Calculated density and Debye temperature of crystals that contain sulfur

Data: density and Debye temperature of 6 crystals that contain sulfur, each value calculated in UPET with PET-OMat-S+D3(BJ).

| crystal | structure | density (g/cm³) | elastic Debye temperature (K) |
|---|---|---|---|
| ZrHf3Si4S4 | I4mm | 7.382 | 484.4 |
| Co2SbAsS2 | P2_1 | 6.977 | 478.7 |
| FeSeS | P2/m | 6.277 | 565.8 |
| Cd6Te2SeS3 | P31m | 5.315 | 164.0 |
| CuInS2 | P-4m2 | 4.814 | 271.9 |
| K8Se3S | Pm-3m | 2.249 | 177.9 |

The highest density belongs to ZrHf3Si4S4 (7.382 g/cm³), the lowest density to K8Se3S (2.249 g/cm³). The Debye temperature and the density tend to rise together. Compare FeSeS with ZrHf3Si4S4: the Debye temperature is 565.8 K and 484.4 K, so FeSeS has the higher Debye temperature. The density of FeSeS (6.277 g/cm³) is nevertheless lower than that of ZrHf3Si4S4 (7.382 g/cm³). Mean density: 4.614 g/cm³ for the 3 crystals that contain selenium, 6.391 g/cm³ for the rest.